Values of minimum direct gaps for crystals of three elements

This table lists the minimum direct gaps of 10 crystals of three elements, calculated with HSE06 in VASP 6.6.1. All geometries were relaxed with PBEsol first, and the values here were calculated on those. Unlike the other columns, the mean atomic mass is simply worked out from each formula.

| crystal | structure | mean atomic mass (u) | minimum direct gap (eV) |
|---|---|---|---|
| B3PN2 | Imm2 | 15.24 | 1.5 |
| TiSi2O6 | C222 | 22.23 | 6.1 |
| Mg5SeS4 | I-4m2 | 32.87 | 4.1 |
| ScSbO4 | I4_1/amd | 38.45 | 3.9 |
| MgCd3O4 | Amm2 | 53.19 | 1.7 |
| LuNbO4 | P2_1 | 55.31 | 4.4 |
| Ba3TiO5 | I4/mcm | 59.98 | 4.0 |
| Ga2SbP | I-42d | 73.05 | 1.7 |
| Cs3I2Br | P4/mmm | 122.07 | 5.1 |
| RbBiTe2 | P6_3/mmc | 137.41 | 1.9 |

Sorting by minimum direct gap doesn't bring the mean atomic mass into any clear order here.